## Table of density of states near the Fermi level and change in volume per atom: point defects in crystals that contain lanthanum

This table holds calculated density of states near the Fermi level and change in volume per atom for 14 point defects in crystals that contain lanthanum. The method is PBE, and the program is VASP 6.6.1.

\begin{tabular}{lrrrr}
\hline
crystal & crystal structure & defect & DOS within 0.4 eV of the Fermi level (states/eV per atom) & change in volume (\%) \\
\hline
LaPd2Si2 & I4/mmm & 10\% Al, +1.5\% biaxial strain in the (001) plane & 0.563 & 0.6 \\
LaNi5 & P6/mmm & 16.7\% Ba & 1.139 & 1.0 \\
LaRu2P2 & I4/mmm & Sr-doped, cell of 25 atoms & 0.488 & 0.7 \\
LaPt2SiGe & P4/nmm & 25\% Ir & 0.499 & -1.6 \\
La3Si2 & P4/mbm & Lu-doped, cell of 30 atoms & 0.984 & -1.1 \\
LaLuPt2Bi2 & R3m & 12.5\% Pb & 0.196 & 0.1 \\
Ca3LaSi8 & P-4m2 & 6.25\% Al & 0.316 & 0.3 \\
LaRuSi & P4/nmm & Sb-doped, cell of 24 atoms & 0.690 & 2.0 \\
LaNi2P2 & I4/mmm & Co-doped, cell of 25 atoms & 0.524 & 0.0 \\
LaZn2 & cubic Laves & 25\% Al & 0.638 & 0.7 \\
Ba2LaAg3O7 & Pmmm & 14.3\% N & 0.444 & 0.3 \\
La3Sn & Cu3Au type & Bi-doped, cell of 32 atoms & 1.221 & 0.3 \\
LaRu2 & cubic Laves & Cu-doped, cell of 24 atoms & 1.285 & -0.3 \\
LaNiIrAs2 & P4/nmm & Co-doped, cell of 30 atoms & 0.575 & 0.0 \\
\hline
\end{tabular}

Density of states near the Fermi level ranges from 0.196 states/eV per atom for LaLuPt2Bi2 with 12.5% Pb to 1.285 states/eV per atom for Cu-doped LaRu2. Density of states near the Fermi level and change in volume per atom are not clearly related in these data.